### Table: outward shift of the neighbours and defect formation energy of point defects in crystals that contain indium

For 14 point defects in crystals that contain indium, the table lists outward shift of the neighbours and defect formation energy. These are calculated values, obtained with PBEsol in the unnamed code.

```
crystal	crystal structure	defect	mean outward shift of neighbours (Å)	defect formation energy (eV)
Ba2In2O5	Ima2	In vacancy (6-fold site), cell of 35 atoms	0.2	7.612
GaIn3Sb3P	Pmm2	Ga-on-Sb antisite (site 2 of 3), cell of 32 atoms	-0.2	1.130
LiInTe2	I-42d	Te-on-In antisite, cell of 32 atoms	0.3	2.408
YInN2	P4/mmm	Y-on-In antisite, cell of 32 atoms	0.0	-4.365
Al4GaInAs2P4	C2	Al-on-Ga antisite, cell of 48 atoms	0.0	-0.335
Sc2GaInO6	R3	In-on-Ga antisite, cell of 40 atoms	0.1	0.981
Al2In3As5	R3m	In-on-Al antisite (site 1 of 2), cell of 40 atoms	0.1	0.370
Sc4InN5	R-3m	N vacancy (site 2 of 3), cell of 29 atoms	0.0	1.788
Al2Ga2In3Sb7	R3m	In vacancy (site 2 of 3), cell of 41 atoms	-0.5	1.829
GaIn2Sb3	P3m1	Sb vacancy (next to 3 Ga and 1 In), cell of 23 atoms	-0.2	2.297
Ga3InCu4O8	P2/m	In-on-Ga antisite (site 2 of 3), cell of 32 atoms	0.1	1.384
Ca4In2N	I4_1/amd	In vacancy, cell of 27 atoms	0.0	2.083
GaInAsP	Pmm2	Ga vacancy (site 2 of 3), cell of 23 atoms	-0.2	3.805
InBiSbAs	R3m	Bi-on-As antisite, cell of 28 atoms	0.2	-0.053
```

Of all the crystals here, the In vacancy in Ba2In2O5 has the highest defect formation energy (7.612 eV) and the Y-on-In antisite in YInN2 the lowest (-4.365 eV). There is no obvious link between the outward shift of the neighbours and the defect formation energy here. Split the table into the 3 crystals that contain oxygen and the rest, and the mean defect formation energy is 3.326 eV in the first group and 0.996 eV in the second.